Table of density of states near the Fermi level and work function for films with (101) faces

SIESTA calculations at the PBE level gave the density of states near the Fermi level and work function of the 7 films with (101) faces listed here.

```
crystal        crystal structure                     film  DOS within 0.2 eV of the Fermi level (states/eV per atom)  work function (eV)
SrNi2Ge2(101)             I4/mmm                   11.5 Å                                                       0.71               4.175
PdPb2(101)                I4/mcm                    4.5 Å                                                       0.50               3.847
Zn2Hg3(101)                    –  12 Å, Zn at the surface                                                       0.24               3.298
CaFe2SbP(101)                  –   7 Å, Sb at the surface                                                       0.76               4.447
Al2Cu(101)                I4/mcm                    7.6 Å                                                       0.37               4.267
HfNbO4(101)               P4/mmm                    8.7 Å                                                       0.75               3.908
FeNi(101)                      –  10 Å, Fe at the surface                                                       0.85               4.776
```

As a rule, a larger work function goes with a higher density of states near the Fermi level in this table. Al2Cu(101) runs against this: its work function is larger than that of HfNbO4(101) (4.267 eV against 3.908 eV), but its density of states near the Fermi level is lower (0.37 states/eV per atom against 0.75 states/eV per atom). The density of states near the Fermi level is highest for FeNi(101) (0.85 states/eV per atom) and lowest for Zn2Hg3(101) (0.24 states/eV per atom).